We calculated the lattice parameter a and maximum zone-centre phonon frequency without LO shift of 6 crystals with the rock-salt structure that contain bismuth with PET-OMat-S in UPET. The table reports the results.

```
crystal   a (Å)  max. phonon at Γ, no LO shift (cm⁻¹)
PbBi     6.5116                                  58.9
SnBi     6.3549                                  66.5
LaBi     6.6624                                  95.7
LuBi     6.2444                                 100.8
YBi      6.3402                                 131.9
ScBi     6.0401                                 175.8
```

The maximum zone-centre phonon frequency without LO shift ranges from 58.9 cm⁻¹ for PbBi to 175.8 cm⁻¹ for ScBi. The maximum zone-centre phonon frequency without LO shift and the lattice parameter a broadly run in opposite directions. The tendency does not hold for LaBi and PbBi. Although the maximum zone-centre phonon frequency without LO shift is higher for LaBi, at 95.7 cm⁻¹ compared with 58.9 cm⁻¹, its lattice parameter a of 6.6624 Å is larger than the 6.5116 Å of PbBi. The maximum zone-centre phonon frequency without LO shift falls steadily in the series ScBi 175.8 cm⁻¹, YBi 131.9 cm⁻¹, LaBi 95.7 cm⁻¹, in which one element descends its group.